This table collects calculated formation energy and mean nearest-neighbour distance for 8 crystals of space group P4mm, obtained with PBE in VASP 6.6.1.

| crystal | formation energy (eV/atom) | mean nearest-neighbour distance (Å) |
|---|---|---|
| BaZrHfPbO6 | -2.924 | 2.221 |
| SrTi2PbO6 | -2.741 | 2.028 |
| Zr2TiVN4 | -1.489 | 2.106 |
| TaInAg2O5 | -1.302 | 2.113 |
| BaSr2AsP | -0.912 | 2.997 |
| Pd3IrSi4 | -0.518 | 2.461 |
| La2Pd3IrPb4 | -0.428 | 2.880 |
| HfFeCo3Ni3 | -0.186 | 2.501 |

The mean nearest-neighbour distance ranges from 2.028 Å for SrTi2PbO6 to 2.997 Å for BaSr2AsP. As a tendency, the formation energy grows with the mean nearest-neighbour distance across these crystals. Compare BaZrHfPbO6 and Zr2TiVN4: the mean nearest-neighbour distance is 2.221 Å for BaZrHfPbO6 and 2.106 Å for Zr2TiVN4, yet the formation energy of BaZrHfPbO6, -2.924 eV/atom, is lower than that of Zr2TiVN4, -1.489 eV/atom.